### Crystals of space group I4_1/amd that contain oxygen: band gaps

For 9 crystals of space group I4_1/amd that contain oxygen I have computed the band gaps with PBEsol, using FLEUR MaX-R8.1. The results are collected in the table below. The geometries come from an earlier relaxation with PBE. Note that only the mean atomic mass is not calculated here: it is determined by the formula.

```
crystal  band gap (eV)  mean atomic mass (u)
HfO2               4.3                  70.2
ZrO2               3.8                  41.1
NaLuO2             3.8                  57.5
NaGdO2             3.1                  53.1
NaLaO2             3.0                  48.5
TiO2               2.1                  26.6
GeO2               2.0                  34.9
MgZnO2             1.7                  30.4
LiVO2              0.0                  22.5
```

The band gap ranges from 0.0 eV for LiVO2 to 4.3 eV for HfO2. By and large, mean atomic mass and band gap move in the same direction in this table. I note an exception in NaGdO2 and ZrO2. Although NaGdO2 has a higher mean atomic mass (53.1 u) than ZrO2 (41.1 u), its band gap of 3.1 eV is smaller than the 3.8 eV found for ZrO2. As is common with PBEsol, the calculated band gaps are usually smaller than those found in measurements.